The table below lists the minimum direct gap, density and mean nearest-neighbour distance of 10 crystals of space group P6_3/mcm, and every value in it was calculated with PBEsol in VASP.

```
crystal   minimum direct gap (eV)  density (g/cm³)  mean nearest-neighbour distance (Å)
Sr6GaN5                     0.238             4.50                                 2.34
Ba5As3H                     0.424             5.31                                 3.18
Ca5As3H                     0.453             3.55                                 2.81
Sr5As3H                     0.591             4.60                                 2.99
Sr6GaAs5                    0.865             4.05                                 2.83
Tl2CO3                      0.976             7.98                                 1.82
Sr6GaP5                     1.084             3.36                                 2.75
Li2CO3                      4.112             2.55                                 1.57
K2CO3                       4.271             2.58                                 1.78
Na2CO3                      4.675             2.70                                 1.67
```

Reading down the column, we find that the mean nearest-neighbour distance is largest for Ba5As3H, at 3.18 Å, and smallest for Li2CO3, at 1.57 Å. The minimum direct gap and the mean nearest-neighbour distance generally move in opposite directions here: where the minimum direct gap is larger, the mean nearest-neighbour distance is usually smaller. Not every pair follows the trend, however. Sr5As3H has a larger minimum direct gap than Sr6GaN5, with 0.591 eV compared with 0.238 eV, but its mean nearest-neighbour distance of 2.99 Å is larger than the 2.34 Å of Sr6GaN5. In Sr6GaN5 2.34 Å, Sr6GaP5 2.75 Å, Sr6GaAs5 2.83 Å, one element is exchanged for the next heavier member of its group, and each exchange raises the mean nearest-neighbour distance.